## Crystals of three elements: volume per atom and minimum direct gap

For 11 crystals of three elements, the following table gives the volume per atom and minimum direct gap as calculated with PBEsol in GPAW 26.7.0. Unlike the other columns, the mean atomic mass needs no calculation: it comes straight from the formula.

| crystal | volume per atom (Å³) | minimum direct gap (eV) | mean atomic mass (u) |
|---|---|---|---|
| RbSnAs (P6_3mc) | 32.710 | 0.460 | 93.0 |
| CsInTe3 (P2_1/c) | 40.266 | 1.095 | 126.1 |
| Al3InN4 (Cm) | 11.672 | 2.217 | 31.5 |
| NaZnP (P4/nmm) | 18.317 | 0.864 | 39.8 |
| SrAgP (P6_3/mmc) | 22.610 | 0.191 | 75.5 |
| Mg4Se3S (P3m1) | 25.198 | 2.661 | 45.8 |
| VCu3Te4 (P-43m) | 24.402 | 0.894 | 94.0 |
| SiGeO4 (Fmmm) | 19.840 | 3.732 | 27.5 |
| Al3Ga4As7 (P1) | 23.006 | 1.026 | 63.2 |
| AlNO4 (P2_1) | 11.097 | 5.643 | 17.5 |
| SrTiO3 (Amm2) | 11.870 | 2.275 | 36.7 |

Looking down the volume per atom column, the largest value belongs to CsInTe3 (40.266 Å³) and the smallest to AlNO4 (11.097 Å³). As a rule of thumb, the mean atomic mass tends to be higher where the volume per atom is larger. There are exceptions. Not every crystal fits, though. Mg4Se3S has a larger volume per atom than SrAgP (25.198 Å³ against 22.610 Å³), yet a lower mean atomic mass (45.8 u against 75.5 u).